## Data set: net spin moment per atom and formation energy of crystals of space group Pmmm

Each row holds one of 17 crystals of space group Pmmm, with its net spin moment per atom and formation energy as calculated by PBE+U in VASP.

\begin{tabular}{lrr}
\hline
crystal & net moment per atom (μB) & formation energy (eV/atom) \\
\hline
Gd2Al5Ag5 & 0.0 & -0.33 \\
SrCaNi2O4 & 0.0 & -2.02 \\
CsSc2VF10 & 0.0 & -3.83 \\
Sr3MgNi4O8 & 0.0 & -1.86 \\
Ca2LaMn3O7 & 0.0 & -2.59 \\
GdYNi10 & 0.3 & -0.31 \\
Li2Gd2Fe5Cu3 & 0.3 & 0.08 \\
Ba3SrCr4O12 & 0.4 & -2.53 \\
Ba2SrMn3O7 & 1.0 & -2.52 \\
Sr2LaMn3O7 & 1.0 & -2.65 \\
Ba2LuMn3O7 & 1.0 & -2.67 \\
Ba2LaMn3O7 & 1.1 & -2.67 \\
Eu2AlPd5Si4 & 1.2 & -0.65 \\
Gd3Tl10Fe & 1.4 & 0.07 \\
Eu3Pd4As4 & 1.9 & -0.90 \\
Gd3Pd4As4 & 2.0 & -0.96 \\
Gd3Pd4As2P2 & 2.0 & -1.03 \\
\hline
\end{tabular}

Knowing the formation energy of a crystal here tells little about its net spin moment per atom. At 0.08 eV/atom, the formation energy of Li2Gd2Fe5Cu3 is the highest in the table. CsSc2VF10 sits at the other end with -3.83 eV/atom. The formation energy falls steadily as one element moves down its group: Ca2LaMn3O7 -2.59 eV/atom, Sr2LaMn3O7 -2.65 eV/atom, Ba2LaMn3O7 -2.67 eV/atom.